Crystals that contain oxygen: effective hole mass, effective electron mass and band gap

The 20 crystals that contain oxygen in the table are listed with their effective hole mass, effective electron mass and band gap. These were obtained from calculations with RPBE in SIESTA 5.4.2. The crystal structures had been relaxed with PBEsol beforehand. Unlike the other columns, the mean atomic mass is fixed by the chemical formula.

| crystal | structure | hole mass (mₑ) | electron mass (mₑ) | mean atomic mass (u) | band gap (eV) |
|---|---|---|---|---|---|
| KBrO4 | I4_1/a | 6.438 | 0.9 | 30 | 3.143 |
| Al4SiO8 | C2/m | 4.934 | 0.4 | 20 | 4.721 |
| LaLuO3 | P-3m1 | 3.836 | 1.6 | 72 | 3.153 |
| SnSiO4 | C222_1 | 3.528 | 0.6 | 35 | 3.143 |
| Sn3CO8 | C2 | 3.211 | 0.3 | 41 | 1.094 |
| MgZnSiSnO6 | R3 | 3.175 | 0.3 | 33 | 3.049 |
| Si3GeO8 | C2 | 2.463 | 0.9 | 24 | 4.847 |
| Na6S5O | P31m | 2.374 | 0.4 | 26 | 0.987 |
| LaYTa2O8 | C2 | 2.101 | 1.4 | 60 | 4.056 |
| MgSnO3 | R-3 | 1.937 | 0.3 | 38 | 2.878 |
| Na2TeO3 | Pma2 | 1.905 | 1.0 | 37 | 2.562 |
| SrHfO3 | P6_3/mmc | 1.614 | 0.6 | 63 | 3.795 |
| HfSi3O8 | P3 | 1.520 | 0.9 | 33 | 5.569 |
| KNaBi8I2O12 | Immm | 1.471 | 0.3 | 91 | 2.021 |
| Li2O | antifluorite | 1.354 | 0.5 | 10 | 5.142 |
| Ba2TiSnO6 | P4/mmm | 1.335 | 0.7 | 54 | 1.876 |
| Si3CO8 | P3m1 | 1.335 | 0.8 | 19 | 5.073 |
| ZrTi2SnO8 | Pmm2 | 1.182 | 1.0 | 36 | 2.370 |
| LuScO3 | P-3m1 | 0.874 | 1.2 | 54 | 3.656 |
| CrAuO2 | C2/m | 0.787 | 0.8 | 70 | 0.788 |

In the table, KBrO4 has the largest effective hole mass, at 6.438 mₑ, and CrAuO2 has the smallest effective hole mass, at 0.787 mₑ. No clear connection between the mean atomic mass and the effective hole mass can be seen here.